Calculations with r2SCAN in VASP 6.6.1 have now been completed for 8 films that contain vanadium, and the table presents the resulting density of states near the Fermi level and work function. The structures used here were relaxed beforehand with PBEsol.

```
crystal,crystal structure,film,DOS within 0.2 eV of the Fermi level (states/eV per atom),work function (eV)
VP(10-10),NiAs type,10.7 Å,0.88,4.806
TaVN2(100),Imm2,4.3 Å,0.95,4.050
Ti5VC6(010),C2/m,9.0 Å,0.37,3.669
VMo2Si5Ge(010),Cm,4.5 Å,0.60,4.558
VSi2(0001),P6_422,10.5 Å,0.85,4.154
Nb3VN4(11-20),P-6m2,7.3 Å,0.44,3.943
ZrVP(100),Pnma,9.8 Å,0.61,4.632
Ta2VC3(001),Immm,13.8 Å,0.56,3.977
```

Where the density of states near the Fermi level is higher, the work function is usually larger too. The comparison of TaVN2(100) with ZrVP(100) runs against this tendency. Although the density of states near the Fermi level of TaVN2(100) is higher, at 0.95 states/eV per atom compared with 0.61 states/eV per atom, its work function of 4.050 eV is smaller than the 4.632 eV of ZrVP(100). Of the crystals in the table, TaVN2(100) has the highest density of states near the Fermi level, at 0.95 states/eV per atom, and Ti5VC6(010) the lowest, at 0.37 states/eV per atom.